The table below lists the electron affinity and minimum direct gap of 11 films that contain selenium, as calculated with LDA in VASP 6.6.1. All structures were first relaxed with r2SCAN, and the calculations were then performed on them.

```
crystal           crystal structure    film  electron affinity (eV)  minimum direct gap (eV)
Zn2CdSe3(11-20)                P3m1   4.1 Å                   3.943                    2.095
Mg4Se3S(11-20)                P-6m2   4.5 Å                   3.597                    2.484
ZnCd2Te2Se(010)                Imm2   8.8 Å                   4.409                    1.017
InAgSe2(110)                  I-42d   8.6 Å                   4.847                    1.020
BeSe(110)               zinc blende   9.2 Å                   4.053                    2.813
ZnHgSe2(11-20)                 P3m1   4.1 Å                   4.148                    1.907
InCuSe2(110)                  I-42d   6.1 Å                   4.697                    0.933
Pb3Se2S(001)                   Immm  12.8 Å                   4.086                    0.864
ZnPbSeS(10-10)               P6_3mc  10.2 Å                   4.346                    1.267
BeCd4Te3Se2(010)                 Cm   8.7 Å                   4.260                    1.466
SnSeS(110)                     Imma  10.6 Å                   5.528                    0.487
```

The electron affinity ranges from 3.597 eV for Mg4Se3S(11-20) to 5.528 eV for SnSeS(110). On the whole, the crystals with the larger minimum direct gap are those with the smaller electron affinity. An exception is InAgSe2(110). Its minimum direct gap of 1.020 eV exceeds the 0.864 eV of Pb3Se2S(001), but its electron affinity, 4.847 eV, is larger than that of Pb3Se2S(001), 4.086 eV.